## Calculated mean nearest-neighbour distance and surface energy of films that contain nitrogen

Listed below are mean nearest-neighbour distance and surface energy for 13 films that contain nitrogen. None of the values is measured, since all come from PET-OMat-S calculations in UPET 0.3.1.

| crystal | crystal structure | film | mean nearest-neighbour distance (Å) | surface energy (J/m²) |
|---|---|---|---|---|
| ScAlN2(11-20) | R3m | 6.5 Å | 1.90 | 1.42 |
| Ti2CN(001) | Pmmn | 18.1 Å | 2.10 | 3.58 |
| Ti3CN2(10-10) | P-3m1 | 10.4 Å | 2.02 | 3.00 |
| WN(11-20) | WC type | 7.2 Å | 2.15 | 1.80 |
| TiN(110) | rock salt | 13.5 Å | 2.07 | 2.65 |
| HfMoN2(11-20) | P-6m2 | 4.5 Å | 2.04 | 1.19 |
| Hf4CN(010) | Cmmm | 3.8 Å | 2.23 | 1.91 |
| Al2InN3(10-10) | P-3m1 | 7.9 Å | 1.94 | 2.63 |
| TaRuN(100) | P4/nmm | 4.5 Å | 2.04 | 2.54 |
| ZrTi5N6(100) | C2/m | 12.8 Å | 2.10 | 1.35 |
| Ta4N5(001) | I4/m | 8.5 Å | 2.06 | 1.24 |
| ZrHf3N4(11-20) | R-3m | 8.0 Å | 2.16 | 2.19 |
| ZrHfN2(101) | I4_1/amd | 8.1 Å | 2.15 | 1.68 |

The surface energy varies without a clear dependence on the mean nearest-neighbour distance. A mean surface energy of 2.83 J/m² is found for the 3 crystals that contain carbon. The other crystals give a mean of 1.87 J/m².